The table below lists the calculated density of states near the Fermi level, surface energy and band gap of 10 films that contain bismuth, obtained with r2SCAN in GPAW.

| crystal | crystal structure | film | DOS within 0.2 eV of the Fermi level (states/eV per atom) | surface energy (J/m²) | band gap (eV) |
|---|---|---|---|---|---|
| InNi3Bi(11-20) | P-6m2 | 8.5 Å | 0.65 | 0.9 | 0.0 |
| Zr6GeBi2(10-10) | P-62m | 19.8 Å | 0.62 | 1.3 | 0.0 |
| Ni2BiAs(11-20) | P-6m2 | 7.6 Å | 0.61 | 0.8 | 0.0 |
| Ba2Bi(100) | I4/mmm | 10.4 Å | 0.57 | 0.4 | 0.0 |
| GaNiIrBi(100) | Pmn2_1 | 3.9 Å | 0.54 | 0.8 | 0.0 |
| CuAuSnBi(11-20) | P3m1 | 6.5 Å | 0.52 | 0.7 | 0.0 |
| In2Ni3Bi2(001) | C2/m | 5.1 Å | 0.52 | 0.7 | 0.0 |
| Ni3Sn2Bi2(001) | C2/m | 15.7 Å | 0.47 | 0.7 | 0.0 |
| SrPd2BiP(110) | I4mm | 6.6 Å | 0.37 | 0.7 | 0.0 |
| LuBi(001) | rock salt | 18.4 Å | 0.08 | 0.5 | 0.0 |

- Looking down the table, the crystals with a higher surface energy mostly show a higher density of states near the Fermi level as well.
- Not every crystal follows this pattern. Compare Ni3Sn2Bi2(001) and Ba2Bi(100), whose surface energy values are 0.7 J/m² and 0.4 J/m², respectively. Although the surface energy of Ni3Sn2Bi2(001) is higher, its density of states near the Fermi level (0.47 states/eV per atom) is lower than that of Ba2Bi(100) (0.57 states/eV per atom).
- Among these crystals, Zr6GeBi2(10-10) has the highest surface energy at 1.3 J/m², while Ba2Bi(100) has the lowest at 0.4 J/m².